Below are the band gaps of 9 crystals that contain hafnium. The calculations used r2SCAN as implemented in the unnamed code. Before the calculations, each structure was relaxed using PBE+D3(BJ). Mean atomic masses need no calculation of the kind above. They are read off the chemical formula.

```
crystal,structure,band gap (eV),mean atomic mass (u)
HfTeSe,P2_1/m,0.000,128
HfTeSe,P3m1,0.000,128
Hf3SnSe8,P-3m1,0.000,107
ZrHf2Se6,P-31m,0.482,102
HfSn3Se8,P-3m1,0.270,97
HfSeS,C2/m,0.715,97
ZrHf2VSe8,P-3m1,0.000,94
HfSnSe2S2,P3m1,0.945,87
HfSnS4,P-3m1,1.212,71
```

The band gap and the mean atomic mass tend to move in opposite directions: a larger band gap usually comes with a lower mean atomic mass. ZrHf2Se6 and ZrHf2VSe8 run counter to this tendency. The band gap of ZrHf2Se6 (0.482 eV) exceeds that of ZrHf2VSe8 (0.000 eV), whereas the mean atomic mass of ZrHf2Se6 (102 u) is higher than that of ZrHf2VSe8 (94 u). The 3 crystals that contain sulfur have a mean band gap of 0.957 eV, the others a mean of 0.125 eV.